The Poisson's ratio and lattice parameter a of 10 crystals with the cubic perovskite structure fill the table below. None of these numbers is measured. SevenNet computes them all with SevenNet-0+D3(BJ).

```
crystal  Poisson's ratio   a (Å)
YAlO3             0.2629  3.6908
BaLiH3            0.2110  3.9474
KTaO3             0.2467  4.0092
BaLiF3            0.2604  4.0193
BaSnO3            0.2467  4.1609
BaLiCl3           0.2947  4.8616
CsSnI3            0.2960  6.1583
CsPbI3            0.3570  6.3015
CsSrI3            0.3473  6.3659
CsBaI3            0.3746  6.5948
```

The highest Poisson's ratio belongs to CsBaI3 (0.3746) and the lowest to BaLiH3 (0.2110). Crystals with a higher Poisson's ratio mostly have a larger lattice parameter a as well. The trend does not hold for YAlO3 and BaSnO3. The Poisson's ratio of YAlO3 (0.2629) exceeds that of BaSnO3 (0.2467), while the lattice parameter a of YAlO3 (3.6908 Å) is smaller than the 4.1609 Å of BaSnO3. Split the table in two: 4 crystals contain iodine and average a Poisson's ratio of 0.3437, and the remaining ones average 0.2537. Similar Poisson's ratios do not guarantee similar lattice parameters a. BaLiCl3 has 0.2947 and 4.8616 Å, while CsSnI3 has 0.2960 and 6.1583 Å.